Calculated maximum gap near the Fermi level and distance to the site's neighbours for gallium-doped crystals that contain oxygen

Calculations with PBEsol in the unnamed code were carried out for 10 gallium-doped crystals that contain oxygen, and the resulting maximum gap near the Fermi level and distance to the site's neighbours are collected in the table.

```
crystal      crystal structure                      defect  max. gap near the Fermi level (eV)  mean distance to neighbours (Å)
BaSc2Se4O12                P-1  Ga-doped, cell of 38 atoms                                 4.0                             1.77
MnSi2O5                   C2/c  Ga-doped, cell of 32 atoms                                 1.2                             1.81
SrSiO3                    C2/c  Ga-doped, cell of 30 atoms                                 4.4                             1.84
ScZn3AlO6                  R3m  Ga-doped, cell of 44 atoms                                 1.9                             1.89
La2MgGeO6                  R-3  Ga-doped, cell of 70 atoms                                 4.4                             1.96
YAlO3                     Pnma  Ga-doped, cell of 40 atoms                                 5.7                             1.97
ZnAl2O4                 spinel  Ga-doped, cell of 56 atoms                                 3.9                             1.98
MgAl2O4                   Cmcm  Ga-doped, cell of 70 atoms                                 4.9                             1.99
Mg2HfGeO6                   R3  Ga-doped, cell of 40 atoms                                 3.9                             2.02
ZrO2                    P2_1/c  Ga-doped, cell of 24 atoms                                 3.5                             2.14
```

The largest maximum gap near the Fermi level in the table is found for Ga-doped YAlO3 (5.7 eV), and the smallest maximum gap near the Fermi level for Ga-doped MnSi2O5 (1.2 eV). Within this table, distance to the site's neighbours cannot be predicted from maximum gap near the Fermi level in any evident way.